For 13 crystals of space group P4mm, the formation energy, volume per atom and band gap were calculated with r2SCAN+rVV10 in VASP. The results follow. Mean atomic masses are taken from the formulas, not from the calculations.

```
crystal    formation energy (eV/atom)  volume per atom (Å³)  mean atomic mass (u)  band gap (eV)
LiTiO3                        −2.4732                 11.48                 20.56          0.000
MgZn2CdO4                     −1.4587                 12.38                 41.43          0.000
Sr2GeSnF8                     −3.3125                 14.66                 43.21          4.063
MgCdGe2O4                     −1.4192                 13.21                 43.25          1.588
BaTiO3                        −3.5342                 12.78                 46.64          2.232
CdGeO2                        −1.0090                 13.74                 54.26          0.729
MgCdSn2O4                     −1.6093                 14.87                 54.77          1.323
BiFeO3                        −1.5520                 12.94                 62.56          1.632
ZnGeSe2                       −0.0815                 23.68                 73.99          0.000
GeSnSe2                       −0.1335                 26.02                 87.32          0.233
GeSnTe2                        0.0954                 30.56                111.63          0.000
In2BiSb                       −0.0266                 29.76                140.09          0.000
Pb4TeSe3                      −0.6243                 30.30                149.16          0.386
```

A larger band gap generally goes with a lower formation energy. The trend does not hold for CdGeO2 against LiTiO3. Although CdGeO2 has a larger band gap, 0.729 eV compared with 0.000 eV, its formation energy of −1.0090 eV/atom is higher than the −2.4732 eV/atom of LiTiO3.